Minimum direct gaps for crystals of space group R32

This table collects calculated minimum direct gaps for 9 crystals of space group R32, obtained with PBE as implemented in FLEUR. From the formula alone follows the mean atomic mass, so this column is not a calculated result.

| crystal | mean atomic mass (u) | minimum direct gap (eV) |
|---|---|---|
| ScAlO3 | 24.0 | 4.45 |
| ScGaO3 | 32.5 | 3.76 |
| LaYAl2O6 | 37.8 | 4.59 |
| LuYAl2O6 | 41.4 | 5.25 |
| ScInO3 | 41.6 | 3.00 |
| ZrAl2PbO6 | 44.8 | 2.85 |
| AlInS3 | 47.6 | 1.49 |
| LuScO3 | 53.6 | 4.37 |
| AlBiO3 | 56.8 | 1.30 |

There is a tendency for the mean atomic mass to be lower where the minimum direct gap is larger. One case against the tendency: LuYAl2O6, with a larger minimum direct gap than ScAlO3 (5.25 eV against 4.45 eV), has a mean atomic mass of 41.4 u, which is higher than the 24.0 u of ScAlO3. Likewise, the pair of LuScO3 and ScInO3 does not follow the pattern, since LuScO3 has the larger minimum direct gap (4.37 eV against 3.00 eV) while its mean atomic mass (53.6 u) is higher than that of ScInO3 (41.6 u). Of all entries, LuYAl2O6 has the largest minimum direct gap (5.25 eV) and AlBiO3 the smallest (1.30 eV).